The table below gives the work function, surface energy and mean nearest-neighbour distance for 17 films with (11-20) faces that contain copper. All values were obtained from PBEsol calculations carried out in GPAW.

```
crystal          crystal structure   film  work function (eV)  surface energy (J/m²)  mean nearest-neighbour distance (Å)
NiCu(11-20)                   R-3m  7.4 Å                 4.5                    2.4                               2.4017
CoCu2(11-20)             CdI2 type  3.7 Å                 4.6                    2.2                               2.3774
TiCu(11-20)                WC type  7.9 Å                 3.3                    1.8                               2.4480
AlNiCu(11-20)                 P3m1  6.6 Å                 4.5                    1.7                               2.3911
Al3NiCu(11-20)                P3m1  6.1 Å                 4.7                    1.6                               2.4146
TiAl3Cu(11-20)                P3m1  6.2 Å                 4.3                    1.5                               2.5408
AlCu(11-20)                   R-3m  8.3 Å                 4.5                    1.4                               2.5413
Al2GaCu2(11-20)               P3m1  4.1 Å                 4.5                    1.1                               2.4864
SrGaCu2(11-20)                R-3m  6.4 Å                 3.5                    1.1                               2.5876
Al3CuAg(11-20)                P3m1  6.3 Å                 4.5                    1.0                               2.5408
InCuAgSn(11-20)               P3m1  4.3 Å                 4.3                    0.8                               2.6007
GaCu2Bi(11-20)               P-6m2  4.1 Å                 4.2                    0.7                               2.4447
CrCuSe2(11-20)                 R3m  7.4 Å                 4.8                    0.6                               2.3678
ZnCuS2(11-20)                 P3m1  3.7 Å                 5.8                    0.5                               2.1668
ZnCuSe2(11-20)                 R3m  3.9 Å                 5.8                    0.4                               2.3064
ZnCuTe2(11-20)                P3m1  8.3 Å                 5.2                    0.4                               2.5100
Cu2AsCl(11-20)                P3m1  8.3 Å                 5.4                    0.2                               2.2565
```

For the majority of entries, a crystal whose work function is larger than that of another has a smaller mean nearest-neighbour distance. This trend is not without exceptions. ZnCuTe2(11-20) has a larger work function than AlNiCu(11-20) (5.2 eV against 4.5 eV), yet its mean nearest-neighbour distance is larger (2.5100 Å against 2.3911 Å). A similar inversion also appears for AlCu(11-20) relative to TiCu(11-20): its work function is larger (4.5 eV against 3.3 eV), while its mean nearest-neighbour distance of 2.5413 Å is larger than the value of 2.4480 Å obtained for TiCu(11-20). With a mean nearest-neighbour distance of 2.6007 Å, InCuAgSn(11-20) stands at the upper end of the range, while ZnCuS2(11-20), at 2.1668 Å, marks the lower end.